## Calculated electron affinity, ionisation energy and minimum direct gap of films with (010) faces

The table collects the calculated electron affinity, ionisation energy and minimum direct gap of 11 films with (010) faces, obtained with PW91 as implemented in SIESTA. The calculations were carried out on structures that had already been relaxed with PBE.

| crystal | crystal structure | film | electron affinity (eV) | ionisation energy (eV) | minimum direct gap (eV) |
|---|---|---|---|---|---|
| Ba6SiGeI4(010) | Fdd2 | 10.7 Å | 1.31 | 2.04 | 0.7 |
| YScInN3(010) | Imm2 | 4.7 Å | 2.24 | 3.70 | 1.6 |
| Ti2N2O(010) | Cmc2_1 | 9.1 Å | 2.41 | 4.39 | 2.1 |
| Si4GeSn(010) | Imm2 | 6.1 Å, H-capped | 3.52 | 4.65 | 1.1 |
| Al3Ga2Sb3As2(010) | Cm | 6.4 Å | 4.64 | 4.88 | 0.5 |
| AlGa2As3(010) | Imm2 | 18.3 Å | 3.99 | 5.00 | 1.1 |
| BaAu2PbO4(010) | C2/m | 3.8 Å | 4.66 | 5.24 | 0.6 |
| Ta2O5(010) | Pmmn | 13.1 Å | 4.44 | 5.38 | 2.0 |
| GeSe2(010) | Fdd2 | 22.1 Å | 4.65 | 5.68 | 1.1 |
| Sc2Se3(010) | Pnma | 5.7 Å | 4.48 | 5.79 | 1.3 |
| GeSnO4(010) | Cmmm | 10.0 Å | 6.37 | 7.12 | 0.8 |

In most cases, the electron affinity is larger where the ionisation energy is higher. Counter to the trend, Sc2Se3(010) shows an electron affinity of 4.48 eV, which is smaller than the 4.66 eV found for BaAu2PbO4(010), even though Sc2Se3(010) has the higher ionisation energy (5.79 eV against 5.24 eV). The tendency is also broken by Ta2O5(010) and Al3Ga2Sb3As2(010). The ionisation energy of Ta2O5(010) (5.38 eV) is higher than that of Al3Ga2Sb3As2(010) (4.88 eV), but the electron affinity of Ta2O5(010) (4.44 eV) is smaller than the 4.64 eV reported for Al3Ga2Sb3As2(010). The electron affinity is largest for GeSnO4(010) (6.37 eV) and smallest for Ba6SiGeI4(010) (1.31 eV).